Films that contain fluorine: electron affinity and maximum atomic spin moment

Below are 6 films that contain fluorine. Their electron affinity and maximum atomic spin moment were calculated using PBEsol as implemented in VASP.

| crystal | crystal structure | film | electron affinity (eV) | max. spin moment of an atom (μB) |
|---|---|---|---|---|
| K2MnF4(001) | I4/mmm | 6.6 Å | 1.099 | 4.5 |
| Ba2Mn2Se2OF2(100) | I4/mmm | 4.2 Å | 3.644 | 4.3 |
| Li2MnO2F(010) | Cc | 8.7 Å | 3.896 | 3.6 |
| BaNiF4(010) | Cmc2_1 | 7.2 Å | 5.195 | 1.7 |
| MnZnCl2F2(100) | Cmmm | 10.2 Å | 5.204 | 4.4 |
| LiCu2F5(001) | Cmcm | 4.9 Å | 7.259 | 0.7 |

Of these crystals, LiCu2F5(001) has the largest electron affinity, at 7.259 eV, whilst K2MnF4(001) has the smallest electron affinity, at 1.099 eV. The maximum atomic spin moment generally runs against the electron affinity: where one is larger, the other is usually smaller. One exception is MnZnCl2F2(100), whose electron affinity of 5.204 eV is larger than the 3.896 eV of Li2MnO2F(010), whilst its maximum atomic spin moment, 4.4 μB, is larger than 3.6 μB. BaNiF4(010) and MnZnCl2F2(100) are close in electron affinity, 5.195 eV against 5.204 eV, but not in maximum atomic spin moment, 1.7 μB against 4.4 μB.